**Calculated band gap and elastic constant C33, crystals that contain gallium**

Below are band gap and elastic constant C33 for 6 crystals that contain gallium. All numbers come from our own AM05 calculations in SIESTA.

```
crystal          band gap (eV)  C33 (GPa)
GaIn2Sb3 (P3m1)           0.00         85
GaAlSb2 (R3m)             0.36        104
GaSb (wurtzite)           0.00        110
AlGaSbAs (P3m1)           0.37        127
GaN (wurtzite)            1.92        370
GaBN2 (P-4m2)             3.06        498
```

We see a general tendency for a higher elastic constant C33 to go with a larger band gap. Not every pair follows the pattern. For GaSb and GaAlSb2, the elastic constants C33 are 110 GPa and 104 GPa, so GaSb has the higher elastic constant C33, yet the band gaps are 0.00 eV and 0.36 eV, and the band gap of GaSb is the smaller one.